Formation energies of crystals that contain platinum

Below are calculated values of formation energies for 7 crystals that contain platinum. The calculations used RPA@r2SCAN in VASP. The geometries used here come from an earlier relaxation with r2SCAN. Unlike the other columns, the mean atomic mass follows directly from the formula.

```
crystal    structure  mean atomic mass (u)  formation energy (eV/atom)
AlPt       CsCl type                 111.0                     -0.9551
CoPtO2          R-3m                  71.5                     -0.9215
Al6PtRu5        C2/m                  71.9                     -0.7683
AlCuPt2       I4/mmm                 120.2                     -0.7433
NbAl5Pt2      I4/mmm                  77.2                     -0.6611
PtPb2       fluorite                 203.2                     -0.1893
Pt3Ru     Cu3Au type                 171.6                      0.0535
```

The formation energy is highest for Pt3Ru, with 0.0535 eV/atom. It is lowest for AlPt, with -0.9551 eV/atom. Sorting by formation energy roughly sorts by mean atomic mass in the same direction. The match is not exact. Al6PtRu5 has a higher formation energy than AlPt, at -0.7683 eV/atom against -0.9551 eV/atom. Yet its mean atomic mass is lower, at 71.9 u against 111.0 u. The 4 crystals that contain aluminium have a mean formation energy of -0.7819 eV/atom. The others have a mean of -0.3524 eV/atom.